### Crystals of three elements: volume per atom and minimum direct gap

Calculated volume per atom and minimum direct gap for 9 crystals of three elements follow. Method: PBE+U, program: SIESTA 5.4.2.

```
crystal  structure  volume per atom (Å³)  minimum direct gap (eV)
TiZnO3         R3c                 10.66                    2.974
TaNbO5        C2/m                 14.12                    1.677
SiGeO4       F-43m                 19.70                    3.618
TiRuO3         R3c                 10.59                    0.603
ZrTiO4        P2_1                 11.09                    2.671
TiRuO3         R-3                 10.74                    0.592
Si2GeO6         C2                 12.96                    4.413
Ti2CO6        C222                 15.77                    3.252
BiVO4     I4_1/amd                 15.21                    3.039
```

- In most pairs of crystals, the one with the larger volume per atom also has the larger minimum direct gap.
- The tendency does not hold for TaNbO5 and TiZnO3. Despite a larger volume per atom (14.12 Å³ against 10.66 Å³), TaNbO5 has a smaller minimum direct gap, 1.677 eV against 2.974 eV.
- SiGeO4 has the largest volume per atom, 19.70 Å³. TiRuO3 (R3c) has the smallest, 10.59 Å³.